Calculated mean nearest-neighbour distance and Young's modulus for a set of crystals that contain iron

The mean nearest-neighbour distance and Young's modulus shown below for 13 crystals that contain iron were calculated with EAM, with every run done in LAMMPS.

```
crystal        structure  mean nearest-neighbour distance (Å)  Young's modulus (GPa)
Fe2CoNi2Pd2Pt       Pmmm                                 2.58                    143
Fe2Ni2PdPt3         Cmmm                                 2.60                    150
Fe2CoPt             Pmmm                                 2.51                    112
Fe2CoPd3            Amm2                                 2.61                    128
Fe5Co2Ni3           P2/m                                 2.51                    128
FeCo4Ni4          I4/mmm                                 2.50                    181
FeCoNi8PdPt           Pm                                 2.47                    174
Fe3Co2            I4/mmm                                 2.45                    189
FeCoNi5Pt           Immm                                 2.50                    187
Fe3Co4Pd              Pm                                 2.44                    173
FeCo2Pd2            C2/m                                 2.56                    137
FeCoAu              Pmm2                                 2.57                    120
FeNi2Cu              R3m                                 2.50                    159
```

At the two ends of the mean nearest-neighbour distance range stand Fe2CoPd3, at the top with 2.61 Å, and Fe3Co4Pd, at the bottom with 2.44 Å. In this set, a larger mean nearest-neighbour distance generally comes with a lower Young's modulus, although the relation is not strict. Fe2Ni2PdPt3 goes against the trend when set beside Fe2CoPt. Its mean nearest-neighbour distance is larger, 2.60 Å against 2.51 Å, while its Young's modulus is higher, 150 GPa against 112 GPa. The tendency fails for FeCoNi5Pt and Fe3Co4Pd as well. Although FeCoNi5Pt is the one with the larger mean nearest-neighbour distance, at 2.50 Å versus 2.44 Å, its Young's modulus of 187 GPa is higher than the 173 GPa of Fe3Co4Pd.